### Films that contain selenium compared by work function, density of states near the Fermi level and maximum atomic spin moment

Below are the work function, density of states near the Fermi level and maximum atomic spin moment of 6 films that contain selenium. Each value comes from a PBE calculation carried out in GPAW 26.7.0. The geometries were taken from an earlier relaxation with PBEsol, a method different from the one used here.

```json
[
  {"crystal": "Ti3BSe2(100)", "crystal structure": "–", "film": "10 Å, B at the surface", "work function (eV)": 5.0, "DOS within 0.2 eV of the Fermi level (states/eV per atom)": 0.69, "max. spin moment of an atom (μB)": 0.22},
  {"crystal": "Ti3Nb3Se2O10(100)", "crystal structure": "–", "film": "10 Å, Se at the surface", "work function (eV)": 5.1, "DOS within 0.2 eV of the Fermi level (states/eV per atom)": 0.50, "max. spin moment of an atom (μB)": 0.48},
  {"crystal": "Fe2TeSe(100)", "crystal structure": "Pmmn", "film": "7.8 Å", "work function (eV)": 4.4, "DOS within 0.2 eV of the Fermi level (states/eV per atom)": 1.11, "max. spin moment of an atom (μB)": 1.38},
  {"crystal": "VSe(10-10)", "crystal structure": "NiAs type", "film": "15.8 Å", "work function (eV)": 4.5, "DOS within 0.2 eV of the Fermi level (states/eV per atom)": 0.98, "max. spin moment of an atom (μB)": 1.84},
  {"crystal": "Cr3Te2Se(10-10)", "crystal structure": "–", "film": "10 Å, Se at the surface", "work function (eV)": 4.5, "DOS within 0.2 eV of the Fermi level (states/eV per atom)": 0.60, "max. spin moment of an atom (μB)": 3.38},
  {"crystal": "Mn3Te2Se4(001)", "crystal structure": "–", "film": "9 Å, Te at the surface", "work function (eV)": 4.4, "DOS within 0.2 eV of the Fermi level (states/eV per atom)": 0.57, "max. spin moment of an atom (μB)": 3.50}
]
```

The mean work function is 4.4 eV for the 3 crystals that contain tellurium and 4.9 eV for those that do not. Crystals with a larger maximum atomic spin moment tend to have a smaller work function. One exception is Cr3Te2Se(10-10), which has a larger maximum atomic spin moment than Fe2TeSe(100) (3.38 μB against 1.38 μB) but a larger work function (4.5 eV against 4.4 eV).